## Computed mean nearest-neighbour distance and ionisation energy in films with (10-10) faces that contain oxygen

For this exercise I calculated the mean nearest-neighbour distance and ionisation energy of 8 films with (10-10) faces that contain oxygen with PBEsol, running Quantum ESPRESSO, and collected the results in the table below.

```json
[
  {"crystal": "Mg2ZnO3(10-10)", "crystal structure": "–", "film": "10 Å, Mg at the surface", "mean nearest-neighbour distance (Å)": 1.99, "ionisation energy (eV)": 4.015},
  {"crystal": "ScAuO2(10-10)", "crystal structure": "P6_3/mmc", "film": "11.2 Å", "mean nearest-neighbour distance (Å)": 2.03, "ionisation energy (eV)": 5.196},
  {"crystal": "CuScO2(10-10)", "crystal structure": "R-3m", "film": "5.5 Å", "mean nearest-neighbour distance (Å)": 1.82, "ionisation energy (eV)": 5.329},
  {"crystal": "GaInO3(10-10)", "crystal structure": "P6_3/mmc", "film": "11.5 Å", "mean nearest-neighbour distance (Å)": 1.97, "ionisation energy (eV)": 6.038},
  {"crystal": "MgZn5O6(10-10)", "crystal structure": "P31m", "film": "4.9 Å", "mean nearest-neighbour distance (Å)": 1.89, "ionisation energy (eV)": 6.207},
  {"crystal": "ScGa2InO6(10-10)", "crystal structure": "P-3m1", "film": "11.5 Å", "mean nearest-neighbour distance (Å)": 1.96, "ionisation energy (eV)": 6.427},
  {"crystal": "LiIO3(10-10)", "crystal structure": "P6_3", "film": "14.0 Å", "mean nearest-neighbour distance (Å)": 1.87, "ionisation energy (eV)": 6.484},
  {"crystal": "BeO(10-10)", "crystal structure": "wurtzite", "film": "7.0 Å", "mean nearest-neighbour distance (Å)": 1.57, "ionisation energy (eV)": 7.101}
]
```

A higher ionisation energy tends to come with a smaller mean nearest-neighbour distance here, although the pattern is not strict. Not every pair fits. The mean nearest-neighbour distance of ScGa2InO6(10-10) is larger than that of CuScO2(10-10) (1.96 Å against 1.82 Å), although the ionisation energy of ScGa2InO6(10-10) is higher (6.427 eV against 5.329 eV). The highest ionisation energy in the table belongs to BeO(10-10) (7.101 eV), the lowest to Mg2ZnO3(10-10) (4.015 eV).